# Sheets that contain magnesium: calculated mean nearest-neighbour distance and band gap

Listed below are 6 sheets that contain magnesium together with their mean nearest-neighbour distance and band gap. These values were obtained from PBEsol calculations in VASP.

\begin{tabular}{lrr}
\hline
crystal & mean nearest-neighbour distance (Å) & band gap (eV) \\
\hline
MgC12 & 1.50 & 0.000 \\
CaMg2Br6 & 2.69 & 4.591 \\
CaMg2I6 & 2.94 & 3.583 \\
MgCuAsBr & 2.46 & 0.000 \\
Mg2FeO6 & 1.87 & 0.000 \\
CaMg2Cl6 & 2.52 & 5.500 \\
\hline
\end{tabular}

A tendency is apparent: where the band gap is larger, the mean nearest-neighbour distance is usually larger as well. One exception is CaMg2Cl6, compared with CaMg2I6. Although the band gap of CaMg2Cl6 is larger (5.500 eV against 3.583 eV), its mean nearest-neighbour distance (2.52 Å) is smaller than that of CaMg2I6 (2.94 Å). Averaged over the 3 crystals that contain calcium, the band gap is 4.558 eV. For the others, the average is 0.000 eV.